## Films that contain oxygen: band gap, electron affinity and ionisation energy

Listed below are the band gap, electron affinity and ionisation energy of 8 films that contain oxygen. All values were calculated with PBE using Quantum ESPRESSO 7.5.

| crystal | crystal structure | film | band gap (eV) | electron affinity (eV) | ionisation energy (eV) |
|---|---|---|---|---|---|
| ZnBi2O6(001) | P4_2/mnm | 5.0 Å | 0.43 | 6.2 | 6.662 |
| LuTiClO3(100) | C2/m | 14.3 Å | 1.43 | 5.1 | 6.499 |
| MgO(110) | rock salt | 9.0 Å | 2.03 | 2.6 | 4.674 |
| Na2Nb2SeO5(10-11) | – | 9 Å, Se at the surface | 2.46 | 3.8 | 6.217 |
| Li2O(111) | antifluorite | 16.0 Å | 2.96 | 1.0 | 3.936 |
| HfO2(001) | Pbca | 5.1 Å | 3.22 | 4.1 | 7.271 |
| SrZrO3(001) | Pnma | 8.7 Å | 3.54 | 2.2 | 5.700 |
| SiO2(100) | rutile | 16.9 Å | 4.59 | 3.9 | 8.481 |

Where the ionisation energy is higher, the electron affinity is usually larger too. SiO2(100) does not follow this tendency. Compared with ZnBi2O6(001), it has the higher ionisation energy (8.481 eV against 6.662 eV), but the smaller electron affinity (3.9 eV against 6.2 eV). An ionisation energy of 8.481 eV is calculated for SiO2(100), the highest value in the table. The lowest, 3.936 eV, belongs to Li2O(111).